### Calculated mean nearest-neighbour distance and c-axis phonon-limited resistivity at 300 K: crystals of space group P6_3/mmc

Here 13 crystals of space group P6_3/mmc are listed with mean nearest-neighbour distance and c-axis phonon-limited resistivity at 300 K. These values were calculated in the unnamed code with r2SCAN.

```
crystal   mean nearest-neighbour distance (Å)  c-axis phonon-limited resistivity at 300 K (μΩ cm)
Ta2Al3Pt                               2.6277                                                  12
RuB2                                   1.9622                                                  16
Ti3AlC2                                2.2297                                                  65
GaMo2C                                 2.2727                                                  74
ScP                                    2.6628                                                  33
Ti2AlN                                 2.2631                                                  24
NbIr3                                  2.7349                                                   7
Ta2Al3Rh                               2.6178                                                  25
V2GeC                                  2.1767                                                  31
AlCu3                                  2.5632                                                   3
Pd                                     2.7540                                                  29
Ti3GeC2                                2.2148                                                  21
HfP                                    2.5886                                                  42
```

The mean nearest-neighbour distance ranges from 1.9622 Å for RuB2 to 2.7540 Å for Pd. No clear link between the mean nearest-neighbour distance and the c-axis phonon-limited resistivity at 300 K appears in these data. For Ti3AlC2 the mean nearest-neighbour distance is 2.2297 Å, close to the 2.2148 Å of Ti3GeC2. The c-axis phonon-limited resistivity at 300 K of Ti3AlC2, 65 μΩ cm, differs clearly from the 21 μΩ cm of Ti3GeC2.